Net spin moment per atom and formation energy for a set of crystals of three elements

Below are the net spin moment per atom and formation energy of 14 crystals of three elements. They come from PBE calculations in VASP.

```
crystal	structure	net moment per atom (μB)	formation energy (eV/atom)
CdCoO2	P4/mmm	0.750	-0.61
ZrFeP	P-62m	0.388	-1.03
VGaNi4	P6_3mc	0.280	-0.10
Co5NiP3	Amm2	0.247	-0.51
CaNi2Se4	spinel	0.234	-0.48
InCuF4	Cmmm	0.026	-1.93
Ni2PdSn2	Pmma	0.000	-0.35
NiCuB	Fdd2	0.000	-0.03
V4AlFe	P4/mcc	0.000	0.03
Al3In2Ni10	Pnnm	0.000	-0.26
Mn2TlSb2	Iba2	0.000	0.20
LuNi4C4	P4_2/n	0.000	0.12
LuFe4C4	P4_2/n	0.000	0.03
YNi4C	P6/mmm	0.000	-0.27
```

- Net spin moment per atom and formation energy mostly run in opposite directions. A larger net spin moment per atom usually comes with a lower formation energy.
- VGaNi4 and InCuF4 go against this trend. The net spin moment per atom of VGaNi4 is larger (0.280 μB against 0.026 μB). Yet its formation energy is higher: -0.10 eV/atom against -1.93 eV/atom.
- For formation energy, Mn2TlSb2 stands at the top with 0.20 eV/atom. InCuF4 stands at the bottom with -1.93 eV/atom.